## Table of minimum direct gap, maximum zone-centre phonon frequency without LO shift and minimum optical phonon frequency for crystals that contain sulfur

Below are 13 crystals that contain sulfur. For each, the table gives minimum direct gap, maximum zone-centre phonon frequency without LO shift and minimum optical phonon frequency as calculated with PBEsol in VASP.

```
crystal,structure,minimum direct gap (eV),"max. phonon at Γ, no LO shift (cm⁻¹)",min. optical phonon at Γ (cm⁻¹)
FeSeS,Pmn2_1,1.030,411.7,164
AlGaS5,I-4,2.147,466.8,110
NaYSO,P3m1,3.366,660.5,95
MgSc2S4,spinel,1.454,363.6,87
Ga2CuPS2,I-4m2,0.437,373.7,77
Be4CdS5,I-4m2,2.646,634.0,64
Mg3ZnTeSe2S,Amm2,0.784,319.8,40
Cd4Se3S,P-43m,0.595,260.3,40
Sr2Sb2S3O2,C2/m,1.081,633.2,33
Zn2Cd3TeS4,I-4m2,0.548,293.6,25
Ag3SBr,R32,0.792,290.8,-49
CaCS3,R-3c,1.627,920.2,-72
YCuSO,P-6m2,1.538,477.9,-128
```

The minimum direct gap of NaYSO is 3.366 eV, the largest here. The minimum direct gap of Ga2CuPS2 is 0.437 eV, the smallest here. There is a tendency here. Crystals with a higher maximum zone-centre phonon frequency without LO shift usually have a larger minimum direct gap. Compare Ga2CuPS2 with Ag3SBr. Ga2CuPS2 has the higher maximum zone-centre phonon frequency without LO shift (373.7 cm⁻¹ against 290.8 cm⁻¹), but its minimum direct gap is smaller (0.437 eV against 0.792 eV). FeSeS against MgSc2S4 is likewise an exception. Maximum zone-centre phonon frequency without LO shift: 411.7 cm⁻¹ for FeSeS, 363.6 cm⁻¹ for MgSc2S4. Minimum direct gap: 1.030 eV for FeSeS, 1.454 eV for MgSc2S4. So FeSeS has the higher maximum zone-centre phonon frequency without LO shift but the smaller minimum direct gap. Be4CdS5 and Sr2Sb2S3O2 have nearly the same maximum zone-centre phonon frequency without LO shift, 634.0 cm⁻¹ and 633.2 cm⁻¹. Their minimum direct gap differs clearly: 2.646 eV for Be4CdS5, 1.081 eV for Sr2Sb2S3O2. Mean minimum direct gap: 1.995 eV for the 3 crystals that contain oxygen, 1.206 eV for the rest.

The phonon frequencies are listed below. A negative entry marks an imaginary frequency, which shows that this form of the structure is not stable.